All values in the table were calculated with rVV10 using the unnamed plane-wave code. They cover the maximum atomic spin moment and maximum gap near the Fermi level of 13 point defects in crystals that contain molybdenum.

```
crystal     crystal structure                                             defect  max. spin moment of an atom (μB)  max. gap near the Fermi level (eV)
WMo3Te8                 P-6m2         Te vacancy (site 4 of 4), cell of 35 atoms                             0.539                                 0.4
W4MoS10                    Cm  Mo-on-S antisite (site 2 of 10), cell of 30 atoms                             1.502                                 0.3
WMo3O12                    Pm                                            4.17% P                             0.283                                 0.3
WMoTe3S                  P3m1                         Bi-doped, cell of 24 atoms                             0.104                                 0.3
MoCl3                    C2/m                         Se-doped, cell of 32 atoms                             1.287                                 0.5
MoO3                     Pnma                                             25% Gd                             6.795                                 0.7
MoS2                      R3m                          I-doped, cell of 48 atoms                             0.186                                 0.7
W2Mo2TeSe7                 Cm                         Bi-doped, cell of 48 atoms                             0.137                                 0.6
MoTe2                P6_3/mmc                         Al-doped, cell of 24 atoms                             0.239                                 0.3
WMo3Te7Se                P3m1         Te vacancy (site 1 of 7), cell of 35 atoms                             0.536                                 0.2
WMoTe4                     Cm                         Cr-doped, cell of 36 atoms                             1.044                                 0.4
WMoO6                      Pm                         Ta-doped, cell of 32 atoms                             0.499                                 1.2
WMo2Te4Se2               P3m1                          P-doped, cell of 63 atoms                             0.199                                 0.3
```

There is no clear relation between maximum atomic spin moment and maximum gap near the Fermi level in this table.